### Calculated values of mean nearest-neighbour distance and elastic constant C12 for crystals that contain germanium

Calculated mean nearest-neighbour distance and elastic constant C12 of 16 crystals that contain germanium are collected in the table. All values were obtained with SevenNet-0 in SevenNet 0.13.0.

```
crystal	structure	mean nearest-neighbour distance (Å)	C12 (GPa)
Pd4SiGe	P-6m2	2.56	245.73
CrFeCoGe	F-43m	2.47	193.34
CoNiSiGe	P4mm	2.36	177.83
TaCo6Ge6	P6/mmm	2.45	133.32
TiPtGe	half-Heusler	2.59	130.61
MgZnGeSnO6	R3	1.97	128.65
Ti3Co3Si2Ge	P-6	2.43	127.78
Zr3Co3SiGe2	P-6	2.54	117.20
MgZn2GeO4	P-42m	2.04	93.02
ScAgGe2O6	R-3	2.01	84.43
YTaSiGeO8	I-4m2	1.79	63.96
ZrSiGeSnO8	I-4m2	1.78	63.30
BaGeO3	P6_3/mmc	2.14	51.54
Mn3ZnGe2	P6/mmm	2.48	43.15
ZnGeTe2	R-3m	2.92	41.70
Sc2GeTe4	I-4m2	2.91	21.64
```

Of the crystals in the table, Pd4SiGe has the highest elastic constant C12 (245.73 GPa) and Sc2GeTe4 the lowest elastic constant C12 (21.64 GPa). No systematic trend connects the elastic constant C12 with the mean nearest-neighbour distance in the table. The 5 crystals that contain cobalt have a mean elastic constant C12 of 149.89 GPa, compared with 87.98 GPa for the others.